### Crystals that contain aluminium: formation energy and volume per atom

Here we report the formation energy and volume per atom for 12 crystals that contain aluminium, all calculated with SevenNet-0 using SevenNet 0.13.0.

```json
[
  {"crystal": "ScAlB2N4 (P3m1)", "formation energy (eV/atom)": -0.911, "volume per atom (Å³)": 9.0},
  {"crystal": "ScAlO3 (R-3)", "formation energy (eV/atom)": -3.268, "volume per atom (Å³)": 10.3},
  {"crystal": "ZrAl2PbO6 (Imm2)", "formation energy (eV/atom)": -2.602, "volume per atom (Å³)": 10.8},
  {"crystal": "Y2Al5BN8 (P3m1)", "formation energy (eV/atom)": -1.104, "volume per atom (Å³)": 11.9},
  {"crystal": "YAlInN3 (P3m1)", "formation energy (eV/atom)": -0.754, "volume per atom (Å³)": 12.1},
  {"crystal": "Sr2TaAlO6 (P4/mmm)", "formation energy (eV/atom)": -3.060, "volume per atom (Å³)": 12.4},
  {"crystal": "AlIn6N7 (C2/m)", "formation energy (eV/atom)": 0.097, "volume per atom (Å³)": 12.7},
  {"crystal": "Al5Ni3CuRu (P4mm)", "formation energy (eV/atom)": -0.618, "volume per atom (Å³)": 12.7},
  {"crystal": "Al3NiCuIr (Cmcm)", "formation energy (eV/atom)": -0.563, "volume per atom (Å³)": 13.5},
  {"crystal": "Al2Cu (I4/mcm)", "formation energy (eV/atom)": -0.172, "volume per atom (Å³)": 14.8},
  {"crystal": "Nb6AlGa (Pm-3)", "formation energy (eV/atom)": -0.194, "volume per atom (Å³)": 17.6},
  {"crystal": "AlGa5Sb6 (Cm)", "formation energy (eV/atom)": -0.149, "volume per atom (Å³)": 30.1}
]
```

AlGa5Sb6 has the largest volume per atom in the table, at 30.1 Å³, and ScAlB2N4 has the smallest, at 9.0 Å³. In most cases, a crystal whose formation energy is higher also has a larger volume per atom. ScAlB2N4 and Sr2TaAlO6 run against this tendency: ScAlB2N4 has the higher formation energy (-0.911 eV/atom against -3.060 eV/atom), yet its volume per atom is smaller (9.0 Å³ against 12.4 Å³).